The table below lists the shear modulus and minimum direct gap of 12 crystals that contain phosphorus, calculated with r2SCAN+rVV10 in the unnamed plane-wave code. For clarity, the mean atomic mass is derived from the formula and is not a calculated result.

| crystal | shear modulus (GPa) | minimum direct gap (eV) | mean atomic mass (u) |
|---|---|---|---|
| GaP (P6_3/mmc) | 20 | 1.2 | 50 |
| In4As3P (Amm2) | 30 | 0.3 | 89 |
| In3As2P (Imm2) | 30 | 0.4 | 88 |
| In2AsP (P3m1) | 31 | 0.5 | 84 |
| GaInP2 (P3m1) | 42 | 1.1 | 62 |
| Al4As3P (Amm2) | 46 | 1.7 | 45 |
| BP (R3m) | 47 | 1.0 | 21 |
| Al3As2P (Imm2) | 47 | 1.9 | 44 |
| GaAlP2 (P3m1) | 53 | 2.1 | 40 |
| GaAlP2 (P-4m2) | 54 | 1.9 | 40 |
| RuP2 (Pnnm) | 154 | 1.1 | 54 |
| BP (zinc blende) | 174 | 3.6 | 21 |

At the upper end of the shear modulus values is BP (zinc blende) with 174 GPa. At the lower end is GaP with 20 GPa. There is a general tendency for the mean atomic mass to be lower in crystals whose shear modulus is higher, with some departures. Compare RuP2 with BP (R3m). The shear modulus is 154 GPa for RuP2 and 47 GPa for BP (R3m), so it is higher for RuP2, yet the mean atomic mass of RuP2, 54 u, is higher than the 21 u of BP (R3m).